Computed net spin moment per atom and mean nearest-neighbour distance for films that contain iron

Calculations with PBE in the unnamed plane-wave code have now been completed for 13 films that contain iron, and the table presents the resulting net spin moment per atom and mean nearest-neighbour distance.

```
crystal           crystal structure                     film  net moment per atom (μB)  mean nearest-neighbour distance (Å)
Na2FeCoF6(110)                 C2/m                    8.9 Å                     0.700                                 2.04
NaFeF3(110)                    Cmcm                    6.0 Å                     0.800                                 2.03
HfFe2Ni2As2(001)                  –   8 Å, Fe at the surface                     0.811                                 2.45
FeNi6Pt(111)                      –   8 Å, Fe at the surface                     0.931                                 2.50
FePd3(110)                     Pmmm                    8.9 Å                     1.032                                 2.65
FeCo3B2(110)                   Fmm2                    3.6 Å                     1.035                                 1.97
FeNi3(100)                   I4/mmm                    7.1 Å                     1.236                                 2.45
Ga2Fe3Co5(110)                    –  10 Å, Ga at the surface                     1.514                                 2.42
Fe3C(100)                         –   8 Å, Fe at the surface                     1.560                                 1.96
Fe3Ni4(001)                    C2/m                    5.8 Å                     1.569                                 2.42
Fe3Ni2(010)                    Fmmm                    7.6 Å                     1.874                                 2.43
Fe2NiRu(110)                 P4/mmm                    4.2 Å                     1.912                                 2.45
Fe3CoNiPd(010)                 Amm2                    5.6 Å                     1.936                                 2.49
```

At the upper end of the range, Fe3CoNiPd(010) reaches a net spin moment per atom of 1.936 μB. At the lower end stands Na2FeCoF6(110), with 0.700 μB. Within this set of crystals, the net spin moment per atom gives no reliable indication of the mean nearest-neighbour distance.